Results for crystals of space group Fm-3m: elastic constant C11 and bulk modulus

Listed here are elastic constant C11 and bulk modulus for 17 crystals of space group Fm-3m. They were obtained from calculations with GPAW 26.7.0 at the PBE level. The mean atomic mass requires no calculation beyond the formula of each crystal.

```
crystal    C11 (GPa)  mean atomic mass (u)  bulk modulus (GPa)
Cs2HfI6        10.38                133.97                6.86
Rb2TeBr6       13.86                 86.44                9.03
K2WCl6         18.35                 52.75               12.59
Sr3In          21.73                 94.42               17.48
K2SiF6         31.27                 24.47               19.09
TiTl2AgF6      31.79                 67.85               20.33
Rb2KScH6       40.04                 26.10               18.74
Li6CdCl8       42.61                 29.18               28.03
Li3Sb          46.10                 35.65               33.12
Cs2NaYF6       48.50                 49.17               30.70
Cs2KGaF6       62.45                 48.86               33.57
Mg7Ta          71.27                 43.89               52.15
Fe3Sn         155.26                 71.56              144.12
Sr2MgWO6      233.74                 47.94              130.79
SrSn2PbO6     270.77                 62.82              146.52
HfTiPb2O6     298.93                 73.68              169.83
Cs2TaNbO6     326.17                 63.57              169.69
```

HfTiPb2O6 has the highest bulk modulus in this set (169.83 GPa). The lowest value is that of Cs2HfI6 (6.86 GPa). Crystals with a higher bulk modulus tend to have a higher elastic constant C11 as well, though not in every case.

The tendency does not hold for K2SiF6 compared with Rb2KScH6. With a higher bulk modulus (19.09 GPa, against 18.74 GPa for Rb2KScH6), K2SiF6 has a lower elastic constant C11, 31.27 GPa against 40.04 GPa. Splitting the table by whether the crystals contain oxygen gives mean bulk moduli of 154.21 GPa for those 4 crystals and 32.75 GPa for the others.